Surface energy and mean nearest-neighbour distance across films with (0001) faces

The table below lists the surface energy and mean nearest-neighbour distance of 13 films with (0001) faces, all calculated with CHGNet 0.3.0 in the chgnet package.

| crystal | crystal structure | film | surface energy (J/m²) | mean nearest-neighbour distance (Å) |
|---|---|---|---|---|
| SiO2(0001) | P3_221 | 5.5 Å | 2.157 | 1.58 |
| Si3N4(0001) | P6_3/m | 5.8 Å | 2.205 | 1.68 |
| Ti2O3(0001) | R-3c | 4.6 Å | 0.809 | 1.88 |
| CrSi2(0001) | P6_222 | 10.5 Å | 0.544 | 2.43 |
| Co3Ir(0001) | P6_3/mmc | 8.2 Å | 1.387 | 2.47 |
| VSi2(0001) | P6_422 | 6.3 Å | 0.849 | 2.50 |
| Cu(0001) | hcp | 10.3 Å | 0.841 | 2.53 |
| NbGe2(0001) | P6_222 | 4.5 Å | 0.738 | 2.66 |
| TaGe2(0001) | P6_222 | 13.6 Å | 0.747 | 2.67 |
| Ir(0001) | hcp | 20.0 Å | 1.703 | 2.69 |
| Mg2Au3(0001) | P-3m1 | 11.2 Å | 0.136 | 2.74 |
| Al(0001) | P6_3/mmc | 11.6 Å | 0.372 | 2.84 |
| Tl(0001) | hcp | 13.9 Å | 0.180 | 3.47 |

On the whole, mean nearest-neighbour distance and surface energy move in opposite directions here. Where the mean nearest-neighbour distance is larger, the surface energy is usually lower. Ir(0001) and CrSi2(0001) go against the trend. The mean nearest-neighbour distance is larger for Ir(0001) (2.69 Å versus 2.43 Å), but the surface energy of Ir(0001) (1.703 J/m²) is higher than that of CrSi2(0001) (0.544 J/m²). If you take the 4 entries that contain silicon, their surface energy averages 1.439 J/m². For the others the average is 0.768 J/m².